Table of minimum direct gap, ionisation energy and electron affinity for films that contain arsenic

Below are 9 films that contain arsenic with their minimum direct gap, ionisation energy and electron affinity. All values are calculated, with LDA in SIESTA. The crystal structures come from an earlier relaxation with r2SCAN.

```
crystal             crystal structure    film  minimum direct gap (eV)  ionisation energy (eV)  electron affinity (eV)
CuAsS(100)                       Pnma   5.6 Å                    0.381                    4.82                     4.4
GaAlAs2(11-20)                    R3m   6.0 Å                    0.466                    5.33                     5.0
Ga2In3As5(11-20)                  R3m   6.3 Å                    0.698                    5.13                     4.7
GaIn2AsP2(010)                     Cc  18.5 Å                    0.902                    5.17                     4.3
In2SbAs(11-20)                   P3m1   8.9 Å                    0.947                    5.04                     4.1
Ga2In3As3P2(11-20)                R3m   8.2 Å                    1.196                    5.17                     4.0
Al3Ga2As5(11-20)                  R3m   8.0 Å                    1.497                    5.31                     4.2
In2AsP(11-20)                     R3m   4.2 Å                    1.879                    5.41                     3.7
KNa2AsO4(100)                   I-42m  11.5 Å                    3.179                    6.27                     3.1
```

As a rule, the electron affinity falls as the minimum direct gap rises in this table, though not in every case. The tendency does not hold for GaAlAs2(11-20) and CuAsS(100). The minimum direct gap of GaAlAs2(11-20) is larger (0.466 eV against 0.381 eV), but its electron affinity (5.0 eV) is larger than that of CuAsS(100) (4.4 eV). In this table the largest minimum direct gap belongs to KNa2AsO4(100), with 3.179 eV, and the smallest minimum direct gap to CuAsS(100), with 0.381 eV.